For 12 point defects in crystals that contain caesium, I calculated the maximum shift of a host atom and defect formation energy with PET-OMat-S+D3(BJ) in UPET, and the results are in the table below.

| crystal | crystal structure | defect | max. shift of a host atom (Å) | defect formation energy (eV) |
|---|---|---|---|---|
| CsCaH3 | cubic perovskite | Li interstitial, cell of 41 atoms | 0.38 | 0.301 |
| Cs3Rb3IBr2Cl3 | Cmm2 | Cs vacancy (next to 2 Br, 4 Cl, 4 Cs, 2 I and 2 Rb), cell of 35 atoms | 0.43 | 3.047 |
| CsSrCl3 | Cmcm | Sr vacancy, cell of 29 atoms | 0.91 | 9.377 |
| Cs3RbI2Br2 | R-3m | Br vacancy, cell of 31 atoms | 0.15 | 4.064 |
| CsGeIBr2 | Amm2 | Br-on-I antisite, cell of 30 atoms | 0.13 | −0.412 |
| Cs2NaYF6 | Fm-3m | Na interstitial, cell of 31 atoms | 0.58 | 1.083 |
| CsCdF3 | cubic perovskite | Cs vacancy, cell of 39 atoms | 0.10 | 5.735 |
| Cs2ScAgCl6 | Fm-3m | Ag-on-Cs antisite, cell of 30 atoms | 0.82 | 4.473 |
| CsGaS2 | C2/c | S vacancy, cell of 31 atoms | 0.28 | 2.575 |
| CsAuCl3 | I4/mmm | Cl interstitial, cell of 31 atoms | 2.47 | −0.020 |
| Cs2PdI6 | Fm-3m | Cs vacancy, cell of 35 atoms | 0.02 | 4.303 |
| Cs4CdHgTe2 | R-3m | Te vacancy, −2% biaxial strain in the (0001) plane, cell of 31 atoms | 0.35 | 3.078 |

The Sr vacancy in CsSrCl3 has the highest defect formation energy in the table, at 9.377 eV, and the Br-on-I antisite in CsGeIBr2 the lowest, at −0.412 eV. Between the defect formation energy and the maximum shift of a host atom there is no clear connection in these results. The defect energies are for neutral defects, with atoms exchanged with the pure elements.